In this exercise we look at 7 point defects in crystals that contain oxygen. For each one, the maximum atomic spin moment and maximum gap near the Fermi level were calculated with vdW-DF, using SIESTA 5.4.2. All crystal structures were first relaxed with PBEsol, and the calculations were then done on those structures.

| crystal | crystal structure | defect | max. spin moment of an atom (μB) | max. gap near the Fermi level (eV) |
|---|---|---|---|---|
| RbLaTiO4 | I4mm | P-doped, cell of 35 atoms | 0.72 | 0.729 |
| Li2NbBiO6 | R3 | Li-on-Nb antisite, cell of 40 atoms | 0.69 | 0.882 |
| ZrO2 | I4_1/amd | P-doped, cell of 30 atoms | 0.71 | 1.124 |
| HfTiO4 | Pmc2_1 | In-doped, cell of 24 atoms | 0.34 | 3.294 |
| Li4CrMoO8 | Amm2 | Mg-doped, cell of 28 atoms | 0.74 | 2.599 |
| Ba2LaNbO6 | C2/m | Sr-doped, cell of 40 atoms | 0.08 | 3.173 |
| MnO | R-3m | O vacancy, cell of 27 atoms | 4.37 | 0.554 |

Reading down the maximum atomic spin moment column, the O vacancy in MnO has the largest value at 4.37 μB, and Sr-doped Ba2LaNbO6 has the smallest at 0.08 μB. Comparing the columns, crystals with a larger maximum gap near the Fermi level mostly have a smaller maximum atomic spin moment. Compare Mg-doped Li4CrMoO8 and the Li-on-Nb antisite in Li2NbBiO6. Mg-doped Li4CrMoO8 has the larger maximum gap near the Fermi level, 2.599 eV against 0.882 eV. But its maximum atomic spin moment, 0.74 μB, is larger than the 0.69 μB of the Li-on-Nb antisite in Li2NbBiO6.